For 12 crystals that contain zirconium, we calculated the shear modulus, elastic constant C11 and density with PET-OMat-S, using UPET 0.3.1, and the results are collected in the table below.

```
crystal              shear modulus (GPa)  C11 (GPa)  density (g/cm³)
TbYZr2Cu4Ru4 (P3m1)                 27.4        176              9.0
ZrV6N7 (R-3)                        38.8        364              6.3
YZrPt4 (F-43m)                      52.0        254             14.5
ZrTiAs2 (P-6m2)                     65.0        173              6.3
Zr8N5 (P-4m2)                       82.7        306              6.8
ZrGeN2 (R-3m)                       83.1        279              6.0
ZrFe2Sn (Heusler)                   96.8        283              8.8
ZrTiRuN3 (P3m1)                    108.3        455              7.4
Zr3HfNb2N6 (P3m1)                  121.8        404              8.6
Zr4VN5 (R-3m)                      128.2        390              7.0
Zr3Hf2C5 (R-3m)                    161.4        436              8.9
ZrWC2 (P4/mmm)                     169.9        466             10.7
```

Among these crystals, YZrPt4 has the highest density at 14.5 g/cm³, while ZrGeN2 has the lowest at 6.0 g/cm³. Across these crystals, knowing the density says little about the shear modulus.